Crystals of three elements compared by minimum optical phonon frequency and bulk modulus

For 13 crystals of three elements, the minimum optical phonon frequency and bulk modulus below were calculated with PET-OMat-S in UPET. Unlike the other columns, the mean atomic mass comes from the formula, not from the calculations.

| crystal | min. optical phonon at Γ (cm⁻¹) | mean atomic mass (u) | bulk modulus (GPa) |
|---|---|---|---|
| CuAgSn2 (P-6m2) | 49.41 | 102.21 | 60.1 |
| SiGe8C (Imm2) | 62.10 | 62.11 | 69.8 |
| ZnBeS2 (P6_3mc) | 65.00 | 34.63 | 77.9 |
| CaCoF4 (Cmmm) | 34.60 | 29.17 | 79.1 |
| GdGa2Ni (Cmmm) | 64.12 | 88.85 | 87.9 |
| WTeO2 (P4/mmm) | −71.32 | 85.86 | 93.4 |
| Cr3In2Fe3 (P-6m2) | 94.61 | 69.15 | 102.1 |
| Fe2CoSn (F-43m) | 176.60 | 72.33 | 142.7 |
| Al6Pt6W (Cm) | 65.26 | 116.63 | 144.6 |
| FeNi3Si8 (Cmmm) | 72.15 | 38.05 | 146.5 |
| NbV2Al (Ama2) | 103.88 | 55.44 | 147.3 |
| CrNiP2 (P-3m1) | 183.16 | 43.16 | 159.5 |
| Co2NiPd (Pmmm) | 117.04 | 70.74 | 176.7 |

Crystals with a higher minimum optical phonon frequency mostly have a higher bulk modulus. SiGe8C breaks this tendency: its minimum optical phonon frequency is higher than that of WTeO2 (62.10 cm⁻¹ against −71.32 cm⁻¹), yet its bulk modulus is lower (69.8 GPa against 93.4 GPa). Negative entries in the table denote imaginary phonon frequencies, and any such frequency shows that the structure is unstable in this form.